# Crystals of space group R-3m and their volume per atom and band gap

The following table gives the volume per atom and band gap of 7 crystals of space group R-3m, as calculated with PBEsol+D3(BJ) in VASP. The mean atomic mass required no calculation of the crystal and was obtained from the formula alone. Calculations with PBEsol+D3(BJ) generally underestimate band gaps relative to measurement.

| crystal | volume per atom (Å³) | mean atomic mass (u) | band gap (eV) |
|---|---|---|---|
| PtTe | 21.27 | 161.3 | 0.00 |
| Bi2Te3 | 31.84 | 160.2 | 0.17 |
| Sb | 28.34 | 121.8 | 0.00 |
| MoS2 | 15.92 | 53.4 | 0.00 |
| Ti2HC | 9.36 | 27.2 | 0.00 |
| NaHF2 | 11.62 | 15.5 | 6.98 |
| C | 8.55 | 12.0 | 0.78 |

The largest volume per atom in the table was found for Bi2Te3 (31.84 Å³), the smallest for C (8.55 Å³). Crystals with a higher mean atomic mass generally also had a larger volume per atom. A comparison of PtTe and Bi2Te3 gave a contrary result: PtTe had a higher mean atomic mass (161.3 u, against 160.2 u for Bi2Te3), but its volume per atom was smaller (21.27 Å³, against 31.84 Å³).